Computed mean nearest-neighbour distance and density for crystals of space group Cm that contain rhodium

This table collects PBEsol results for the mean nearest-neighbour distance and density of 10 crystals of space group Cm that contain rhodium. I performed the calculations with VASP 6.6.1. The mean atomic mass is taken from the formula of each crystal and does not come from the computations.

| crystal | mean nearest-neighbour distance (Å) | density (g/cm³) | mean atomic mass (u) |
|---|---|---|---|
| Al6Co2RhRu3 | 2.505 | 7.54 | 57.16 |
| Co2RhIr | 2.517 | 14.20 | 103.25 |
| CoNi2RhRu | 2.497 | 10.90 | 76.06 |
| Co2NiRhRu | 2.489 | 10.92 | 76.11 |
| Al4Rh3 | 2.494 | 6.71 | 59.52 |
| NiRh2Te4 | 2.600 | 8.80 | 110.70 |
| TaCu5RhMo | 2.547 | 11.11 | 87.19 |
| Ni3RhRu | 2.502 | 10.86 | 76.01 |
| Co3Rh2Ir | 2.524 | 13.05 | 95.81 |
| Al5Ni2Cu2Rh | 2.421 | 5.95 | 48.23 |

- Of all entries, NiRh2Te4 has the largest mean nearest-neighbour distance (2.600 Å) and Al5Ni2Cu2Rh the smallest (2.421 Å).
- As a rule, though not without exceptions, the crystals with a higher mean atomic mass are also those whose mean nearest-neighbour distance is larger.
- An exception is found for Co2NiRhRu and Al6Co2RhRu3: the mean atomic mass of Co2NiRhRu is higher (76.11 u against 57.16 u), yet its mean nearest-neighbour distance is smaller (2.489 Å against 2.505 Å).
- Co2RhIr is a further exception: its mean atomic mass is higher than that of TaCu5RhMo (103.25 u against 87.19 u), yet its mean nearest-neighbour distance is smaller than that of TaCu5RhMo (2.517 Å against 2.547 Å).